### Crystals that contain scandium: band gap and effective hole mass

Here we look at 7 crystals that contain scandium. For each one, the table gives the band gap and effective hole mass, calculated with LDA using SIESTA. Keep in mind that the structures were first relaxed with r2SCAN, and only then were the values calculated with another method.

```
crystal	structure	band gap (eV)	hole mass (mₑ)
Y6ScInN8	P2/m	0.38	0.425
YSc2Al2N5	C2/m	0.65	0.458
Y2Sc4Al3InN10	C2/m	0.88	0.506
Y2Sc4AlIn3N10	C2	1.15	0.597
ScAl3Ga4N8	Pm	2.86	0.773
Sc4ZnCdO8	F-43m	2.96	0.929
ScGaO3	P6_3/mmc	2.78	1.074
```

There is a tendency here: a larger band gap usually goes along with a larger effective hole mass. ScAl3Ga4N8 and ScGaO3 go against this. With 2.86 eV, ScAl3Ga4N8 has the larger band gap (for ScGaO3 it is 2.78 eV), but the effective hole mass of ScAl3Ga4N8, 0.773 mₑ, is smaller than that of ScGaO3, 1.074 mₑ. The 4 crystals that contain yttrium have a mean effective hole mass of 0.496 mₑ. For the others, the mean is 0.925 mₑ. The effective hole mass runs from 0.425 mₑ for Y6ScInN8 up to 1.074 mₑ for ScGaO3.

One thing to know about LDA: its band gaps are usually too small compared with measurements.